## Computed surface energy and mean nearest-neighbour distance for a set of films with (100) faces

This entry collects surface energy and mean nearest-neighbour distance for 12 films with (100) faces. The values come from r2SCAN calculations carried out in the unnamed code.

```
crystal	crystal structure	film	surface energy (J/m²)	mean nearest-neighbour distance (Å)
InSb(100)	I-4m2	14.9 Å	0.42	2.997
AuSnAs(100)	C2	6.7 Å	0.44	2.533
La2SbTe3(100)	P4/nmm	4.4 Å	0.50	3.109
Li2Mg(100)	Cmcm	9.8 Å	0.61	2.862
Zn2GeSnAs4(100)	I-4	5.7 Å	0.80	2.432
Sc5GeTe4(100)	I4/m	18.2 Å	0.80	2.759
TaZn2N3(100)	Cmc2_1	14.6 Å	1.12	1.941
ThGaSi(100)	I-4m2	8.3 Å	1.25	2.643
LaCo2Ge2(100)	I4/mmm	4.0 Å	1.51	2.391
FeSe2(100)	Pnnm	16.5 Å	1.73	2.330
SiGeN2O(100)	P2_1	4.8 Å	1.79	1.648
RuWN(100)	P4/nmm	7.0 Å	2.81	2.179
```

- In terms of mean nearest-neighbour distance, La2SbTe3(100) comes top with 3.109 Å and SiGeN2O(100) bottom with 1.648 Å.
- Crystals with a larger mean nearest-neighbour distance generally have a lower surface energy, though not without exception.
- Li2Mg(100) and AuSnAs(100) run against this trend. The mean nearest-neighbour distance of Li2Mg(100) is larger (2.862 Å versus 2.533 Å), while its surface energy is higher (0.61 J/m² versus 0.44 J/m²).